**Point defects in crystals that contain gallium: calculated change in volume per atom and maximum atomic spin moment**

For 13 point defects in crystals that contain gallium, we calculated the change in volume per atom and maximum atomic spin moment with r2SCAN, using the unnamed plane-wave code. The results are collected in the table below.

```json
[
  {"crystal": "InGaZnO4", "crystal structure": "R3m", "defect": "Mn-doped, cell of 49 atoms", "change in volume (%)": -1.11, "max. spin moment of an atom (μB)": 3.57},
  {"crystal": "GaFe3", "crystal structure": "Cu3Au type", "defect": "Ge-doped, cell of 32 atoms", "change in volume (%)": -0.09, "max. spin moment of an atom (μB)": 2.59},
  {"crystal": "GaF3", "crystal structure": "R-3c", "defect": "Co-doped, cell of 32 atoms", "change in volume (%)": 0.37, "max. spin moment of an atom (μB)": 3.12},
  {"crystal": "GaN", "crystal structure": "zinc blende", "defect": "12.5% Cr", "change in volume (%)": 0.60, "max. spin moment of an atom (μB)": 2.51},
  {"crystal": "AlGa4InN6", "crystal structure": "Cm", "defect": "C-doped, cell of 36 atoms", "change in volume (%)": 0.72, "max. spin moment of an atom (μB)": 0.29},
  {"crystal": "GaCuSe2", "crystal structure": "I-42d", "defect": "V-doped, cell of 40 atoms", "change in volume (%)": 1.35, "max. spin moment of an atom (μB)": 2.78},
  {"crystal": "Ga2HgSe4", "crystal structure": "I-4", "defect": "5% Bi", "change in volume (%)": 1.83, "max. spin moment of an atom (μB)": 0.19},
  {"crystal": "GaCuW2O8", "crystal structure": "P2", "defect": "12.5% N", "change in volume (%)": 1.94, "max. spin moment of an atom (μB)": 0.65},
  {"crystal": "GaAgO2", "crystal structure": "Pna2_1", "defect": "P-doped, cell of 32 atoms", "change in volume (%)": 2.18, "max. spin moment of an atom (μB)": 0.24},
  {"crystal": "Ga4GeO8", "crystal structure": "C2/m", "defect": "P-doped, cell of 39 atoms", "change in volume (%)": 2.25, "max. spin moment of an atom (μB)": 0.44},
  {"crystal": "ScGaO3", "crystal structure": "Cm", "defect": "Hg-doped, cell of 30 atoms", "change in volume (%)": 2.65, "max. spin moment of an atom (μB)": 0.19},
  {"crystal": "Al2GaAsP2", "crystal structure": "I-4m2", "defect": "10% Pb", "change in volume (%)": 2.78, "max. spin moment of an atom (μB)": 0.14},
  {"crystal": "GaInO3", "crystal structure": "P6_3/mmc", "defect": "As-doped, cell of 30 atoms", "change in volume (%)": 6.08, "max. spin moment of an atom (μB)": 0.32}
]
```

The maximum atomic spin moment and the change in volume per atom broadly move in opposite directions: a larger maximum atomic spin moment usually goes with a smaller change in volume per atom. As-doped GaInO3 runs against this trend. Its maximum atomic spin moment is larger than that of Ga2HgSe4 with 5% Bi (0.32 μB against 0.19 μB), yet its change in volume per atom is larger (6.08 % against 1.83 %). The change in volume per atom ranges from -1.11 % for Mn-doped InGaZnO4 to 6.08 % for As-doped GaInO3.